## Computed volume per atom and Young's modulus of crystals that contain titanium

All values in this table were calculated with r2SCAN+rVV10, using VASP. It covers the volume per atom and Young's modulus of 14 crystals that contain titanium.

| crystal | volume per atom (Å³) | Young's modulus (GPa) |
|---|---|---|
| TiMoN2 (Imm2) | 9.76 | 607.09 |
| TiN (rock salt) | 9.47 | 498.48 |
| TiC (rock salt) | 10.11 | 471.49 |
| TiRu (CsCl type) | 14.39 | 314.97 |
| BaSrTi2O6 (Fm-3m) | 12.30 | 303.28 |
| SrTi2PbO6 (Fm-3m) | 12.02 | 286.17 |
| TiNi3 (Cu3Au type) | 11.33 | 281.76 |
| TiAlRu2 (Heusler) | 13.81 | 269.66 |
| TiSiC2 (P-4m2) | 11.70 | 187.51 |
| TiAs (rock salt) | 17.23 | 184.52 |
| TiO (Pm-3m) | 11.12 | 96.44 |
| HfTiS4 (P-3m1) | 20.81 | 69.60 |
| TiS2 (P6_3mc) | 19.61 | 64.19 |
| TiSnSe4 (P3m1) | 24.59 | 49.60 |

Of all entries, TiMoN2 had the highest Young's modulus (607.09 GPa) and TiSnSe4 the lowest (49.60 GPa). As a rule, where the volume per atom was larger, the Young's modulus was lower. TiRu and TiO went against this trend. TiRu had the larger volume per atom of the two (14.39 Å³ against 11.12 Å³), yet its Young's modulus was higher: 314.97 GPa against 96.44 GPa.